### Distance to the site's neighbours, maximum gap near the Fermi level and change in volume per atom of point defects in crystals that contain sulfur

Below are the distance to the site's neighbours, maximum gap near the Fermi level and change in volume per atom for 13 point defects in crystals that contain sulfur, calculated with r2SCAN as implemented in VASP 6.6.1.

```json
[
  {"crystal": "Pb4SeS3", "crystal structure": "Pmmm", "defect": "Sb-doped, cell of 32 atoms", "mean distance to neighbours (Å)": 3.0830, "max. gap near the Fermi level (eV)": 0.2, "change in volume (%)": 0.435},
  {"crystal": "Cr2CdS4", "crystal structure": "spinel", "defect": "12.5% P", "mean distance to neighbours (Å)": 2.4267, "max. gap near the Fermi level (eV)": 0.6, "change in volume (%)": -0.031},
  {"crystal": "Ag3AsS3", "crystal structure": "R3c", "defect": "25% Si", "mean distance to neighbours (Å)": 2.1501, "max. gap near the Fermi level (eV)": 0.6, "change in volume (%)": 0.066},
  {"crystal": "CdHgS2", "crystal structure": "R3m", "defect": "Zn-doped, cell of 28 atoms", "mean distance to neighbours (Å)": 2.3538, "max. gap near the Fermi level (eV)": 0.7, "change in volume (%)": -2.088},
  {"crystal": "Zn3TeSeS", "crystal structure": "Imm2", "defect": "In-doped, cell of 30 atoms", "mean distance to neighbours (Å)": 2.7038, "max. gap near the Fermi level (eV)": 0.9, "change in volume (%)": 2.544},
  {"crystal": "BeCd3S4", "crystal structure": "P-43m", "defect": "Sb-doped, cell of 32 atoms", "mean distance to neighbours (Å)": 2.4326, "max. gap near the Fermi level (eV)": 1.1, "change in volume (%)": 2.354},
  {"crystal": "Ag3SO4F", "crystal structure": "P-43m", "defect": "Na-doped, cell of 36 atoms", "mean distance to neighbours (Å)": 2.3840, "max. gap near the Fermi level (eV)": 1.3, "change in volume (%)": -0.792},
  {"crystal": "MgCd5S6", "crystal structure": "P3m1", "defect": "As-doped, cell of 36 atoms", "mean distance to neighbours (Å)": 2.5903, "max. gap near the Fermi level (eV)": 1.4, "change in volume (%)": 0.602},
  {"crystal": "ZnS", "crystal structure": "P6_3mc", "defect": "25% P", "mean distance to neighbours (Å)": 2.3690, "max. gap near the Fermi level (eV)": 1.6, "change in volume (%)": 0.006},
  {"crystal": "MgZn2CdS4", "crystal structure": "P3m1", "defect": "6.25% P", "mean distance to neighbours (Å)": 2.4334, "max. gap near the Fermi level (eV)": 1.7, "change in volume (%)": -0.053},
  {"crystal": "Zn2SeS", "crystal structure": "I-42m", "defect": "25% P", "mean distance to neighbours (Å)": 2.3224, "max. gap near the Fermi level (eV)": 2.1, "change in volume (%)": 0.110},
  {"crystal": "Zn5CdS6", "crystal structure": "P3m1", "defect": "P-doped, cell of 36 atoms", "mean distance to neighbours (Å)": 2.3548, "max. gap near the Fermi level (eV)": 2.2, "change in volume (%)": -0.081},
  {"crystal": "MgS", "crystal structure": "rock salt", "defect": "Se-doped, cell of 54 atoms", "mean distance to neighbours (Å)": 2.6574, "max. gap near the Fermi level (eV)": 3.4, "change in volume (%)": 0.609}
]
```

In this table the distance to the site's neighbours and the maximum gap near the Fermi level show no clear relation to each other. The maximum gap near the Fermi level spans from 0.2 eV for Sb-doped Pb4SeS3 up to 3.4 eV for Se-doped MgS.